**Density, longitudinal speed of sound, minimum optical phonon frequency and transverse speed of sound of crystals that contain silicon**

The table gives density, longitudinal speed of sound, minimum optical phonon frequency and transverse speed of sound for 13 crystals that contain silicon, calculated with SevenNet-l3i5 in SevenNet.

| crystal | structure | density (g/cm³) | longitudinal speed of sound (km/s) | min. optical phonon at Γ (cm⁻¹) | transverse speed of sound (km/s) |
|---|---|---|---|---|---|
| Y2CdSiO6 | R-3 | 5.655 | 5.8 | 119.49 | 2.9 |
| TiSiGeSnO8 | Imm2 | 5.358 | 8.3 | 114.67 | 4.6 |
| Mg4Hf2SiGeN8 | P1 | 5.333 | 6.4 | 100.63 | 3.4 |
| CoPdSi2 | Pmc2_1 | 6.832 | 5.6 | 75.89 | 2.5 |
| Ni6Pd2Si3Ge | Pm | 8.152 | 4.9 | 73.64 | 2.1 |
| CoPdSi | P6_3/mmc | 8.605 | 5.7 | 69.64 | 2.4 |
| SiGe5 | P2/m | 4.687 | 4.9 | 62.51 | 2.6 |
| TaNbSi3C5 | P3m1 | 5.807 | 7.0 | 61.08 | 3.5 |
| NiIrSi4 | R-3m | 6.879 | 4.8 | 60.58 | 1.5 |
| NiPd2IrSi4 | Pm | 8.373 | 5.1 | 56.57 | 2.2 |
| TiCo6Si6 | P6/mmm | 6.188 | 7.3 | 24.11 | 3.8 |
| TiCo2RuSi8 | P4/mmm | 4.737 | 6.3 | -76.24 | 2.7 |
| CoPtSi | P6_3/mmc | 12.353 | 5.3 | -122.82 | 2.1 |

At the ends of the transverse speed of sound range stand NiIrSi4, with 1.5 km/s, and TiSiGeSnO8, with 4.6 km/s. Transverse speed of sound and longitudinal speed of sound tend to rise together in this table. An exception is SiGe5. Its transverse speed of sound, 2.6 km/s, is higher than that of CoPtSi, 2.1 km/s, but its longitudinal speed of sound, 4.9 km/s, is lower than the 5.3 km/s of CoPtSi. For the 3 crystals that contain titanium, the transverse speed of sound averages 3.7 km/s. The remaining crystals average 2.5 km/s. A negative frequency in the table stands for an imaginary mode, which means the structure is unstable as given.